## Crystals of two elements: calculated Debye temperature, Young's modulus and maximum zone-centre phonon frequency without LO shift

The table gives the Debye temperature, Young's modulus and maximum zone-centre phonon frequency without LO shift of 12 crystals of two elements, all of which I computed at the MACE-MPA-0 level using MACE.

| crystal | elastic Debye temperature (K) | Young's modulus (GPa) | max. phonon at Γ, no LO shift (cm⁻¹) |
|---|---|---|---|
| HfCo (CsCl type) | 277 | 144.3 | 132 |
| W6Mo (C2/m) | 380 | 387.9 | 226 |
| Ga3Au (Amm2) | 116 | 21.3 | 152 |
| Nb2W5 (C2/m) | 361 | 320.6 | 261 |
| TiNi3 (Cu3Au type) | 511 | 250.1 | 267 |
| Ba5Si3 (I4/mcm) | 168 | 32.1 | 338 |
| Mg2Ni (I4/mcm) | 357 | 69.0 | 265 |
| Li2Se (antifluorite) | 388 | 64.9 | 340 |
| GaN (wurtzite) | 602 | 251.1 | 652 |
| TiNb3 (P2/m) | 191 | 47.5 | 170 |
| FePd3 (I4/mmm) | 340 | 175.1 | 200 |
| AgW3 (R-3m) | 270 | 192.5 | 155 |

- Crystals with a higher Young's modulus tend to have a higher Debye temperature as well.
- Compare AgW3 and Li2Se. The Young's modulus of AgW3 is higher (192.5 GPa against 64.9 GPa), but its Debye temperature is lower (270 K against 388 K), contrary to the tendency.
- W6Mo and TiNi3 form a further counterexample. Here W6Mo has the higher Young's modulus, 387.9 GPa compared with 250.1 GPa for TiNi3, whereas its Debye temperature, 380 K, is lower than the 511 K found for TiNi3.
- The Young's modulus ranges from 21.3 GPa for Ga3Au to 387.9 GPa for W6Mo.
- The 3 crystals that contain tungsten have a mean Young's modulus of 300.3 GPa, against 117.3 GPa for the rest.